# Substitution energy and distance to the site's neighbours of point defects in crystals that contain tin

The table below lists the substitution energy and distance to the site's neighbours of 11 point defects in crystals that contain tin, which I calculated with MACE-MPA-0 in MACE 0.3.16.

| crystal | crystal structure | defect | substitution energy (eV) | mean distance to neighbours (Å) |
|---|---|---|---|---|
| HfSi2SnO8 | I-4m2 | Al-doped, cell of 36 atoms | 1.307 | 1.75 |
| Mg2GeSnO6 | R3 | Ga-doped, cell of 40 atoms | 0.753 | 2.04 |
| Si4SnC5 | P3m1 | P-doped, cell of 30 atoms | 1.486 | 2.20 |
| CaCu2SnSe4 | I-4 | Ni-doped, cell of 32 atoms | 0.497 | 2.38 |
| NiCuPd4Sn2 | Pmmm | Zn-doped, cell of 32 atoms | -0.044 | 2.79 |
| Sn4Se7S | – | Cl-doped, sheet, cell of 36 atoms | -0.876 | 2.81 |
| Pd5SnP | P4/mmm | In-doped, cell of 28 atoms | -0.104 | 2.88 |
| Sn3Te2Se | P-3m1 | As-doped, cell of 24 atoms | 0.876 | 2.96 |
| Sn4As3P | Pm-3m | Se-doped, cell of 32 atoms | -0.958 | 2.98 |
| Ti2SnC | P6_3/mmc | Ge-doped, +1.6% biaxial strain in the (0001) plane, cell of 32 atoms | -0.186 | 3.05 |
| Ta3Sn | Pm-3n | Ti-doped, cell of 32 atoms | -0.418 | 3.08 |

Of all the crystals in the table, P-doped Si4SnC5 came out with the highest substitution energy, 1.486 eV, while Se-doped Sn4As3P came out with the lowest substitution energy, -0.958 eV. The substitution energy and the distance to the site's neighbours tended to move in opposite directions: where the substitution energy was higher, the distance to the site's neighbours was mostly smaller. As-doped Sn3Te2Se and Zn-doped NiCuPd4Sn2 did not fit this. The substitution energy of As-doped Sn3Te2Se was higher (0.876 eV against -0.044 eV), but its distance to the site's neighbours was larger, 2.96 Å against 2.79 Å. Ge-doped Ti2SnC and Cl-doped Sn4Se7S broke the trend as well: Ge-doped Ti2SnC had the higher substitution energy (-0.186 eV against -0.876 eV), yet its distance to the site's neighbours was larger than that of Cl-doped Sn4Se7S (3.05 Å against 2.81 Å).

Defect energies were computed for neutral defects, with atoms exchanged with the pure elements.